Crystals that contain niobium: calculated minimum optical phonon frequency, elastic constant C13, elastic constant C11 and elastic constant C33

Calculated with MACE-MPA-0 in MACE, the minimum optical phonon frequency, elastic constant C13, elastic constant C11 and elastic constant C33 of 12 crystals that contain niobium are collected in the table below.

<table>
<tr><th>crystal</th><th>structure</th><th>min. optical phonon at Γ (cm⁻¹)</th><th>C13 (GPa)</th><th>C11 (GPa)</th><th>C33 (GPa)</th></tr>
<tr><td>NbN</td><td>NiAs type</td><td>189.0</td><td>255</td><td>585</td><td>609.3</td></tr>
<tr><td>TiNbC</td><td>R3m</td><td>182.0</td><td>86</td><td>326</td><td>235.7</td></tr>
<tr><td>TaNb5N6</td><td>P-62m</td><td>163.7</td><td>248</td><td>659</td><td>798.4</td></tr>
<tr><td>HfNbN</td><td>P3m1</td><td>129.2</td><td>129</td><td>380</td><td>346.2</td></tr>
<tr><td>Nb3CN2</td><td>P-6m2</td><td>123.1</td><td>211</td><td>529</td><td>622.2</td></tr>
<tr><td>Ti4NbN5</td><td>I4/mmm</td><td>88.7</td><td>105</td><td>452</td><td>525.7</td></tr>
<tr><td>NbCo3Ru2</td><td>P3m1</td><td>60.8</td><td>127</td><td>330</td><td>325.6</td></tr>
<tr><td>Nb3Sb2</td><td>R-3m</td><td>47.4</td><td>97</td><td>172</td><td>181.9</td></tr>
<tr><td>HfNbSe4</td><td>P-4m2</td><td>38.6</td><td>50</td><td>90</td><td>97.5</td></tr>
<tr><td>TiTa4NbC2N4</td><td>P3m1</td><td>35.4</td><td>163</td><td>547</td><td>563.2</td></tr>
<tr><td>Ta3Nb3P4C2</td><td>P-3m1</td><td>31.9</td><td>133</td><td>313</td><td>180.7</td></tr>
<tr><td>NbCo6Si3Ge3</td><td>P6mm</td><td>-61.8</td><td>110</td><td>294</td><td>414.6</td></tr>
</table>

Of all entries, TaNb5N6 has the highest elastic constant C33 at 798.4 GPa, while HfNbSe4 has the lowest at 97.5 GPa. Crystals with a higher elastic constant C33 mostly have a higher elastic constant C11 as well, though not in every case. One exception: NbCo6Si3Ge3 has the higher elastic constant C33 (414.6 GPa against 235.7 GPa for TiNbC), yet its elastic constant C11 (294 GPa) is lower than that of TiNbC (326 GPa). For the 6 entries that contain nitrogen, the mean elastic constant C33 comes to 577.5 GPa. For the rest it is 239.3 GPa.

In the table below, a negative phonon frequency stands for an imaginary one, and its presence indicates that the structure is unstable as given.